Here we have 17 point defects in crystals that contain zirconium, and for each one the change in volume per atom and distance to the site's neighbours were calculated with PET-OMat-S+D3(BJ), using UPET.

```
crystal,crystal structure,defect,change in volume (%),mean distance to neighbours (Å)
Sr2ZrTiO6,I4/m,25% La,0.34,2.819
Zr2SeS3,P3m1,"Sb-doped, cell of 24 atoms",0.88,2.916
ZrPtSi,Pnma,"Pd-doped, cell of 24 atoms",0.01,2.491
Zr2HfS6,C2/m,16.7% Sb,1.22,2.601
ZrHfSnSe6,P3m1,"Bi-doped, cell of 36 atoms",0.60,3.009
ZrSnSe2S2,P3m1,"As-doped, cell of 24 atoms",0.62,2.688
Zr3Si5C8,P-4,"P-doped, cell of 32 atoms",-0.58,1.861
ZrHfCl8,P2,"S-doped, cell of 30 atoms",1.33,2.457
ZrO2,P2_1/c,"Mo-doped, cell of 24 atoms",-0.01,2.134
ZrSnSeS3,P3m1,"Cl-doped, cell of 24 atoms",-0.57,2.761
ZrHf2Se6,P-3m1,"Ti-doped, cell of 36 atoms",-1.15,2.589
ZrHfSe2S2,P3m1,"25% In, +2.4% biaxial strain in the (0001) plane",0.25,2.706
ZrHf2Se3S3,P3m1,12.5% Nb,-1.42,2.567
ZrSnSe3S,P3m1,"16.7% Sb, +2.4% biaxial strain in the (0001) plane",-0.77,3.022
ZrTiO4,I-4m2,"Bi-doped, −1% biaxial strain in the (001) plane, cell of 30 atoms",3.87,2.216
ZrHf3S8,C2/m,6.25% As,0.28,2.687
Zr2TeSO2,P2_1,"Br-doped, cell of 24 atoms",1.13,2.767
```

Of all the crystals here, the change in volume per atom is largest for Bi-doped ZrTiO4 (3.87 %) and smallest for ZrHf2Se3S3 with 12.5% Nb (-1.42 %). If you try to line up the distances to the site's neighbours against the changes in volume per atom, no clear pattern comes out for these crystals.

The 4 crystals that contain oxygen have a mean change in volume per atom of 1.33 %, while the others average 0.05 %. The distance to the site's neighbours of Zr2HfS6 with 16.7% Sb is 2.601 Å and that of Ti-doped ZrHf2Se6 is 2.589 Å, about the same. Their changes in volume per atom, though, come out quite different: 1.22 % and -1.15 %.